### Surface energy, work function and mean nearest-neighbour distance of films with (101) faces

Each row of the table is one of 11 films with (101) faces, and the columns give the surface energy, work function and mean nearest-neighbour distance. These values were obtained by calculation with PBEsol in the unnamed code.

| crystal | crystal structure | film | surface energy (J/m²) | work function (eV) | mean nearest-neighbour distance (Å) |
|---|---|---|---|---|---|
| Sc2Sb(101) | P4/nmm | 14.7 Å | 1.588 | 2.819 | 2.885 |
| Sc3AlCu2(101) | P4/mmm | 9.2 Å | 1.778 | 3.625 | 2.728 |
| RbFe2Bi2(101) | I4/mmm | 10.5 Å | 0.608 | 3.001 | 2.717 |
| Ta3WMo2(101) | P4/mmm | 12.1 Å | 3.499 | 3.942 | 2.698 |
| Ti5AlSb2(101) | I4/mcm | 11.5 Å | 1.784 | 3.906 | 2.697 |
| Nb8Au(101) | I4/mmm | 6.4 Å | 2.620 | 3.790 | 2.673 |
| W4Mo3(101) | I4/mmm | 9.3 Å | 3.986 | 4.076 | 2.618 |
| MnAl(101) | P4/mmm | 6.4 Å | 2.026 | 4.682 | 2.560 |
| V8Au(101) | I4/mmm | 11.6 Å | 2.759 | 3.816 | 2.444 |
| CrAl(101) | P4/nmm | 10.6 Å | 2.649 | 3.952 | 2.411 |
| Y2BiO2(101) | I4/mmm | 3.7 Å | 0.910 | 3.470 | 2.329 |

In this table, work function and surface energy tend to move in the same direction, with a larger work function in most cases pairing with a higher surface energy. MnAl(101) and Ta3WMo2(101) run against this tendency. MnAl(101) has the larger work function of the two (4.682 eV and 3.942 eV), while its surface energy is lower (2.026 J/m² and 3.499 J/m²).